Computed minimum direct gap and minimum optical phonon frequency for crystals that contain aluminium

For 12 crystals that contain aluminium I calculated minimum direct gap and minimum optical phonon frequency with PBEsol+D3. The runs were done in SIESTA, and the results are in the table.

```
crystal     structure  minimum direct gap (eV)  min. optical phonon at Γ (cm⁻¹)
AlN         NiAs type                      5.2                           207.03
Al2GaAs3        I-4m2                      1.4                            76.89
Ga3AlAs4        I-42m                      0.9                            73.62
Al2SeS            R3m                      2.4                            73.25
GaAlAs2           R3m                      0.9                            61.25
Al2SbP           P3m1                      0.3                            60.15
LaAlS3           R-3c                      1.3                            58.69
AlInAsP           R3m                      1.4                            57.49
Al2TeSe           R3m                      1.3                            54.47
Mg2AlCuSe4      I-42m                      1.6                            54.18
AlGaCu2O4       P-3m1                      2.1                            52.74
AlAuO2       P6_3/mmc                      1.8                            36.78
```

Minimum direct gap and minimum optical phonon frequency show no clear relation in this table. Of all entries, AlN has the highest minimum optical phonon frequency, at 207.03 cm⁻¹. AlAuO2 has the lowest, at 36.78 cm⁻¹.